Using SevenNet with SevenNet-0, we calculated the mean nearest-neighbour distance and surface energy of 10 films with (11-20) faces. The table summarises these values.

| crystal | crystal structure | film | mean nearest-neighbour distance (Å) | surface energy (J/m²) |
|---|---|---|---|---|
| CdHg(11-20) | R-3m | 7.1 Å | 3.04 | 0.205 |
| AlAu2Sn(11-20) | P-6m2 | 8.2 Å | 2.65 | 0.447 |
| Al2SbAs(11-20) | R3m | 10.5 Å | 2.50 | 0.461 |
| PdSb(11-20) | NiAs type | 4.1 Å | 2.62 | 0.515 |
| CaGe2(11-20) | R-3m | 8.0 Å | 2.69 | 0.564 |
| ZnInNiSb(11-20) | P3m1 | 6.4 Å | 2.53 | 0.602 |
| Si2GeSnC2(11-20) | P3m1 | 7.0 Å | 1.99 | 0.669 |
| LaLuO3(11-20) | P3m1 | 3.7 Å | 2.14 | 0.858 |
| Al2GaCo2(11-20) | P3m1 | 6.0 Å | 2.39 | 1.496 |
| ZrTiN2(11-20) | P-6m2 | 7.6 Å | 2.11 | 2.083 |

ZrTiN2(11-20) has the highest surface energy of the table, 2.083 J/m². At the other end is CdHg(11-20), with 0.205 J/m². Crystals with a larger mean nearest-neighbour distance mostly have a lower surface energy, although this is a tendency rather than a strict rule. An exception appears with CaGe2(11-20) and Al2SbAs(11-20). The surface energy of CaGe2(11-20) is higher (0.564 J/m², against 0.461 J/m² for Al2SbAs(11-20)), even though CaGe2(11-20) has the larger mean nearest-neighbour distance (2.69 Å, against 2.50 Å). Likewise, Al2GaCo2(11-20) and Si2GeSnC2(11-20) do not follow the tendency. With 2.39 Å, the mean nearest-neighbour distance of Al2GaCo2(11-20) is larger than the 1.99 Å of Si2GeSnC2(11-20), but its surface energy of 1.496 J/m² is higher than the 0.669 J/m² found for Si2GeSnC2(11-20).